# Volume per atom and density across crystals of space group P6/mmm

For 9 crystals of space group P6/mmm we calculated the volume per atom and density with PBE in VASP, and the results are gathered in the table below. The mean atomic mass is not a result of the calculations but follows directly from the chemical formula.

```
crystal   volume per atom (Å³)  density (g/cm³)  mean atomic mass (u)
BaTa2Tl3                  26.8             11.5                185.39
BeAlS3                    20.8              2.1                 26.43
CaTa2                     21.5             10.3                133.99
SnTe3                     47.6              4.4                125.38
SiGeB                     13.5              4.6                 37.17
MoSi5                     23.4              2.8                 39.40
Li3NbP2                   13.2              3.7                 29.28
Li5Cl3                    22.8              1.3                 17.63
KPrI4                     52.4              3.6                114.60
```

BaTa2Tl3 shows the highest density in this set, 11.5 g/cm³, and Li5Cl3 the lowest, 1.3 g/cm³. On the whole, the density follows the mean atomic mass: where the mean atomic mass is higher, the density tends to be higher too. One exception to this is MoSi5, which has a higher mean atomic mass than Li3NbP2 (39.40 u against 29.28 u), yet its density of 2.8 g/cm³ is lower than the 3.7 g/cm³ of Li3NbP2. The comparison between MoSi5 and Li3NbP2 shows that heavier atoms do not guarantee a higher density. In MoSi5 the volume per atom is 23.4 Å³ against 13.2 Å³, which is enough to make it the less dense crystal, as density is mean atomic mass over volume per atom.